The table below lists the density, band gap and lattice parameter a of 6 crystals of space group P6_322 that contain oxygen, all calculated with PBE in VASP.

```
crystal  density (g/cm³)  band gap (eV)  a (Å)
Zr3O                6.66            0.0  5.653
SnO2                3.35            1.9  5.765
GeO2                3.19            3.1  5.207
LiTaO3              7.79            3.2  5.022
SiO2                2.04            5.4  5.114
CO2                 2.72            5.5  4.118
```

There is a general tendency in the table for the lattice parameter a to decrease as the band gap increases. Contrary to this tendency, SnO2 has a larger band gap than Zr3O (1.9 eV against 0.0 eV), while its lattice parameter a is larger (5.765 Å against 5.653 Å).